### Calculated mean nearest-neighbour distance and density of crystals that contain germanium

10 crystals that contain germanium listed. Their mean nearest-neighbour distance and density were calculated with PBEsol, run in VASP.

| crystal | structure | mean nearest-neighbour distance (Å) | density (g/cm³) |
|---|---|---|---|
| Ni3Ir5Ge4 | Pmm2 | 2.453 | 14.680 |
| TiCo2Pt2Ge | P-6m2 | 2.488 | 12.717 |
| Ni2Ge | P6_3/mmc | 2.365 | 9.203 |
| TaNb3Si3Ge | Pm | 2.592 | 7.992 |
| ZrCuGe2 | P4/nmm | 2.593 | 7.733 |
| Ba2Ni5Ge4 | C2/m | 2.482 | 6.986 |
| CaGe2Sn2 | P-3m1 | 2.839 | 5.524 |
| Si2Ge2SnC | I-4m2 | 2.241 | 4.879 |
| CaNiGeH | P4/nmm | 2.303 | 4.859 |
| CaSc2Ge2 | P4mm | 2.680 | 3.115 |

The mean nearest-neighbour distance of CaGe2Sn2 is the largest here, 2.839 Å. That of Si2Ge2SnC is the smallest, 2.241 Å. No clear link between mean nearest-neighbour distance and density in this table. TiCo2Pt2Ge and Ba2Ni5Ge4 barely differ in mean nearest-neighbour distance (2.488 Å, 2.482 Å). In density they are well apart (12.717 g/cm³, 6.986 g/cm³).